**Crystals with the rock-salt structure: net spin moment per atom and volume per atom**

This entry gives net spin moment per atom and volume per atom for 18 crystals with the rock-salt structure. The values come from PBE calculations in VASP 6.6.1. Mean atomic mass comes from the formula alone, not from the calculations.

| crystal | net moment per atom (μB) | volume per atom (Å³) | mean atomic mass (u) |
|---|---|---|---|
| NdTe | 1.868 | 33.46 | 136 |
| DyBi | 2.387 | 32.81 | 186 |
| GdBi | 3.497 | 32.80 | 183 |
| ErBi | 1.317 | 32.61 | 188 |
| ErSb | 1.338 | 30.44 | 145 |
| TbAs | 0.000 | 25.29 | 117 |
| HoAs | 1.922 | 24.77 | 120 |
| TbP | 0.000 | 23.11 | 95 |
| TbS | 2.797 | 22.00 | 95 |
| HoS | 1.709 | 21.69 | 98 |
| NdN | 1.494 | 16.56 | 79 |
| PrN | 0.950 | 16.29 | 77 |
| NdO | 1.824 | 15.95 | 80 |
| NiSe | 0.000 | 15.57 | 69 |
| GdN | 3.500 | 15.47 | 86 |
| CrP | 1.376 | 14.64 | 41 |
| TmN | 0.952 | 14.05 | 91 |
| FeO | 2.000 | 10.00 | 36 |

Mean atomic mass and volume per atom tend to rise together. Where the mean atomic mass is higher, the volume per atom is mostly larger. An example that breaks the trend is TmN, whose mean atomic mass of 91 u is higher than the 77 u of PrN, but whose volume per atom of 14.05 Å³ is smaller than the 16.29 Å³ of PrN. ErBi against NdTe is likewise an exception. Mean atomic mass: 188 u for ErBi, 136 u for NdTe. Volume per atom: 32.61 Å³ for ErBi, 33.46 Å³ for NdTe. So ErBi has the higher mean atomic mass but the smaller volume per atom. The mean volume per atom is 32.74 Å³ over the 3 crystals that contain bismuth. Over the others it is 19.95 Å³. The largest volume per atom is that of NdTe, at 33.46 Å³. The smallest volume per atom is that of FeO, at 10.00 Å³.